For 14 crystals that contain arsenic, the maximum atomic spin moments given below were calculated with PBEsol in FLEUR. Unlike the other columns, the mean atomic mass comes from the formula, not from the calculations.

```
crystal,max. spin moment of an atom (μB),mean atomic mass (u)
SrEuAu2As2 (P-3m1),6.724,130.56
SrEuAg2As2 (P-3m1),6.741,100.86
CrW2As2C (Amm2),0.518,96.92
BaCo2As2 (I4/mmm),0.000,81.01
CoRhAs (P-62m),1.109,78.92
VMnSbAs (P3m1),2.678,75.64
CoAs (wurtzite),0.295,66.93
MnAs (Pnma),1.672,64.93
CrAs (NiAs type),2.176,63.46
Mn2As (P4/nmm),2.839,61.60
CaCoNiAs2 (I-4m2),0.617,61.51
Cr2Cu2AsP (P4mm),2.346,56.16
Fe4AsP (P4mm),1.891,54.88
TiMn6Al3As3 (P-6m2),1.965,52.55
```

The mean atomic mass and the maximum atomic spin moment show no clear relation in this table. Crystals that contain cobalt, 4 in number, average 0.505 μB in maximum atomic spin moment, while the remainder average 2.955 μB. SrEuAg2As2 has the largest maximum atomic spin moment in the table, at 6.741 μB, and BaCo2As2 the smallest, at 0.000 μB.